Calculated density and mean nearest-neighbour distance of crystals that contain palladium

The following table gathers calculated density and mean nearest-neighbour distance for 9 crystals that contain palladium. The calculations were performed in UPET 0.3.1 at the PET-OMat-S level. Unlike the other columns, the mean atomic mass is fixed by the formula alone and was not calculated.

```json
[
  {"crystal": "Li2PdC2", "structure": "P-3m1", "density (g/cm³)": 3.6, "mean atomic mass (u)": 28.86, "mean nearest-neighbour distance (Å)": 1.801},
  {"crystal": "Ni2Pd2Si3Ge", "structure": "Pm", "density (g/cm³)": 7.2, "mean atomic mass (u)": 60.89, "mean nearest-neighbour distance (Å)": 2.374},
  {"crystal": "Ti2Ni3PdSi2", "structure": "Pmm2", "density (g/cm³)": 7.0, "mean atomic mass (u)": 54.30, "mean nearest-neighbour distance (Å)": 2.481},
  {"crystal": "Co9Pd5", "structure": "P3m1", "density (g/cm³)": 10.0, "mean atomic mass (u)": 75.89, "mean nearest-neighbour distance (Å)": 2.527},
  {"crystal": "ScTaPd2Si2", "structure": "R3m", "density (g/cm³)": 7.6, "mean atomic mass (u)": 82.49, "mean nearest-neighbour distance (Å)": 2.563},
  {"crystal": "VPdPt", "structure": "Pmmm", "density (g/cm³)": 13.4, "mean atomic mass (u)": 117.48, "mean nearest-neighbour distance (Å)": 2.696},
  {"crystal": "HfPd2", "structure": "I4/mmm", "density (g/cm³)": 12.6, "mean atomic mass (u)": 130.44, "mean nearest-neighbour distance (Å)": 2.801},
  {"crystal": "AgAu2PdPt2", "structure": "Amm2", "density (g/cm³)": 16.7, "mean atomic mass (u)": 166.40, "mean nearest-neighbour distance (Å)": 2.823},
  {"crystal": "CaPd2", "structure": "cubic Laves", "density (g/cm³)": 7.2, "mean atomic mass (u)": 84.31, "mean nearest-neighbour distance (Å)": 2.894}
]
```

There is a general tendency for the mean nearest-neighbour distance to be larger in those crystals whose mean atomic mass is higher. Compare HfPd2 with CaPd2: the mean atomic mass is higher for HfPd2 (130.44 u, against 84.31 u), whereas the mean nearest-neighbour distance is smaller (2.801 Å, against 2.894 Å). Of the crystals in the table, CaPd2 has the largest mean nearest-neighbour distance, at 2.894 Å, and Li2PdC2 the smallest, at 1.801 Å.